Formation energy and mean nearest-neighbour distance across crystals of four elements

The table below lists 8 crystals of four elements with their formation energy and mean nearest-neighbour distance, all calculated with PET-OMAD-S in UPET 0.3.1.

| crystal | structure | formation energy (eV/atom) | mean nearest-neighbour distance (Å) |
|---|---|---|---|
| Cs2GaCuCl6 | P-3m1 | -1.395 | 2.628 |
| HfTi2Ta2Si5 | R3m | -0.377 | 2.539 |
| NaAgB2Se4 | I422 | -0.224 | 2.251 |
| Be2Cd4Te3Se3 | P3m1 | -0.397 | 2.504 |
| Al2GaInN4 | P1 | -0.858 | 1.933 |
| GaInAsP | I2_12_12_1 | -0.258 | 2.444 |
| Y9Sc2InN12 | C2/m | -1.723 | 2.356 |
| Hg4Te2SeS | Cm | -0.047 | 2.495 |

In this table the mean nearest-neighbour distance and the formation energy show no clear relation. The mean nearest-neighbour distance ranges from 1.933 Å for Al2GaInN4 up to 2.628 Å for Cs2GaCuCl6.